For 9 crystals that contain germanium, we calculated the densities of states near the Fermi level with r2SCAN, using VASP 6.6.1. The results are collected in the table below. The crystal structures had been relaxed with PBEsol before these calculations. The column for the mean atomic mass is derived from the formula rather than from the calculations.

\begin{tabular}{lrrr}
\hline
crystal & structure & mean atomic mass (u) & DOS within 0.2 eV of the Fermi level (states/eV per atom) \\
\hline
SnGeSiC & Pmn2\_1 & 57.86 & 0.26 \\
MnPdGe & P-62m & 78.00 & 0.29 \\
Si4Ge4SnC & R3m & 53.36 & 0.09 \\
Pt6SiGe2 & P-62m & 149.31 & 0.20 \\
TiSiGe & F222 & 49.53 & 0.34 \\
Hf3Co3SiGe2 & P-6 & 98.40 & 0.48 \\
Si5Ge3Sn2 & R3m & 59.57 & 0.17 \\
HfSi3Ge2C2 & P3m1 & 54.00 & 0.27 \\
V3GeN & Cmcm & 47.89 & 0.70 \\
\hline
\end{tabular}

The mean atomic mass does not follow the density of states near the Fermi level in any evident way here. The values of the density of states near the Fermi level span a range between Si4Ge4SnC, at 0.09 states/eV per atom, and V3GeN, at 0.70 states/eV per atom. A mean density of states near the Fermi level of 0.17 states/eV per atom is found for the 3 crystals that contain tin, compared with 0.38 states/eV per atom for the rest.